## A table of net spin moments per atom for crystals that contain oxygen

Below you will find 9 crystals that contain oxygen. Their net spin moments per atom were calculated with optB88-vdW, and SIESTA was the program used. These calculations start from structures that had already been relaxed with r2SCAN. Keep in mind that the mean atomic mass needs no calculation of this kind, since the formula already fixes it.

```
crystal      structure  net moment per atom (μB)  mean atomic mass (u)
NiBiO3             R3m                      0.05                 63.13
Sr3Ru2O7        I4/mmm                      0.31                 48.08
BaMnO3             R3m                      0.20                 48.05
Fe2CoO4         spinel                      0.68                 33.52
NaNiO2            C2/m                      0.25                 28.42
V2Si2O7          Fd-3m                      0.36                 24.55
CaCo2Si4O12         C2                      0.42                 24.33
CaFe2Si4O12         C2                      0.53                 24.01
CaMn2Si4O12         C2                      0.42                 23.91
```

- One trend stands out: when the net spin moment per atom is larger, the mean atomic mass is in most cases lower.
- Exceptions do occur, such as Fe2CoO4 compared with CaCo2Si4O12. With 0.68 μB against 0.42 μB, Fe2CoO4 has the larger net spin moment per atom, but its mean atomic mass (33.52 u) is higher than that of CaCo2Si4O12 (24.33 u).
- A quick scan shows that the net spin moment per atom ranges from 0.05 μB for NiBiO3 up to 0.68 μB for Fe2CoO4.